## Table of band gap and net spin moment per atom for crystals that contain oxygen

We calculated the band gap and net spin moment per atom of 12 crystals that contain oxygen. The method was HSEsol. The program was VASP. The results are collected in the table below. All structures had been relaxed in advance. That relaxation used PBE, a different method. The mean atomic mass was not computed by the program. It is simply worked out from the formula.

```
crystal,structure,band gap (eV),net moment per atom (μB),mean atomic mass (u)
Ba2HfMnO6,P4/mmm,0.0,0.31,60.41
Ta3VO8,P2/m,0.0,0.25,60.15
Ba2CaOsO6,Fm-3m,0.0,0.20,60.10
NaGdO2,I4_1/amd,4.9,1.75,53.06
HfVO4,P-4m2,1.1,0.17,48.90
Sr2MnO4,I4/mmm,2.0,0.00,42.02
SrMnFeSbO6,R3,1.9,0.80,41.62
Mn2CdO4,Fddd,2.8,0.00,40.90
FeO,rock salt,0.0,2.00,35.92
Na2MgMn3O8,R-3m,2.9,0.64,25.94
Li2MgMn3O8,R-3m,3.3,0.64,23.64
MnCO3,R-3c,5.4,0.00,22.99
```

The band gap and the net spin moment per atom do not follow each other in any clear way. Knowing one does not tell you the other in this table.

Not every crystal here has been made. Some exist only on paper, and calculations of this kind cannot tell us which ones can be.